**Table of effective hole mass, band gap, density and mean nearest-neighbour distance for crystals of three elements**

For each of 9 crystals of three elements, the table gives effective hole mass, band gap, density and mean nearest-neighbour distance. The values come from calculations with rev-vdW-DF2, carried out in VASP 6.6.1.

```
crystal,hole mass (mₑ),band gap (eV),density (g/cm³),mean nearest-neighbour distance (Å)
Bi2TeSe2 (R-3m),0.2,0.516,7.59,2.9684
Sn2SeS (Pmn2_1),0.2,0.587,5.58,2.7162
Sn8TeSe7 (Cm),0.3,0.497,6.05,2.7916
W3MoS8 (P-6m2),0.7,0.899,6.99,2.4132
Hg2MoO4 (P2_1/c),0.8,1.800,7.34,1.9010
CrClO (Pmmn),0.8,0.586,3.63,2.0903
W4Se5S3 (Cm),0.8,0.921,8.63,2.4686
Sn5PbO8 (P-1),0.9,1.244,6.33,2.1013
SrSn3O4 (Cm),1.2,0.836,5.91,2.1778
```

Where the band gap is larger, the mean nearest-neighbour distance is mostly smaller. Against the trend, W4Se5S3, although its band gap (0.921 eV) is larger than that of CrClO (0.586 eV), has a mean nearest-neighbour distance of 2.4686 Å, which is larger than the 2.0903 Å of CrClO. Of all entries, Hg2MoO4 has the largest band gap, 1.800 eV, and Sn8TeSe7 the smallest band gap, 0.497 eV. The 4 crystals that contain selenium have a mean band gap of 0.630 eV, the remaining ones a mean of 1.073 eV. Sn2SeS and CrClO have nearly the same band gap (0.587 eV and 0.586 eV), but their mean nearest-neighbour distance differs clearly: 2.7162 Å and 2.0903 Å.